The table lists the elastic constant C13, elastic constant C12, mean nearest-neighbour distance and Young's modulus of 15 crystals that contain tin, calculated with r2SCAN in VASP 6.6.1.

| crystal | C13 (GPa) | C12 (GPa) | mean nearest-neighbour distance (Å) | Young's modulus (GPa) |
|---|---|---|---|---|
| SnSiO4 (P-42_1m) | 168 | 179.04 | 1.83 | 358 |
| HfSnO4 (P-42_1m) | 160 | 190.49 | 2.07 | 269 |
| AuPd2Sn (P4/mmm) | 142 | 127.35 | 2.82 | 95 |
| CuPd2Sn (P4/mmm) | 139 | 124.94 | 2.77 | 136 |
| SiSnC2 (P6_3mc) | 62 | 95.17 | 1.95 | 298 |
| Si7Sn (P-4m2) | 56 | 29.44 | 2.39 | 147 |
| BeAg2SnS4 (I-42m) | 56 | 59.60 | 2.28 | 60 |
| BeSnAs2 (I-42d) | 45 | 47.80 | 2.36 | 113 |
| SiGe2Sn (P-4m2) | 44 | 20.32 | 2.49 | 115 |
| Si6SnPb (R3m) | 35 | 44.99 | 2.45 | 117 |
| Si2Sn (P3m1) | 33 | 38.72 | 2.47 | 119 |
| GeSnPb2 (P-4m2) | 30 | 19.99 | 2.81 | 46 |
| Sn2SbBr (P-6m2) | 28 | 24.95 | 3.13 | 39 |
| SiSn (wurtzite) | 24 | 37.81 | 2.60 | 104 |
| KSnPBr2 (P-6m2) | 16 | 30.03 | 2.78 | 33 |

The Young's modulus and the mean nearest-neighbour distance broadly move in opposite directions across the table. The trend does not hold for CuPd2Sn against BeAg2SnS4. Although CuPd2Sn has a higher Young's modulus, 136 GPa compared with 60 GPa, its mean nearest-neighbour distance of 2.77 Å is larger than the 2.28 Å of BeAg2SnS4. No crystal in the table exceeds the Young's modulus of SnSiO4, which is 358 GPa. None falls below that of KSnPBr2, which is 33 GPa.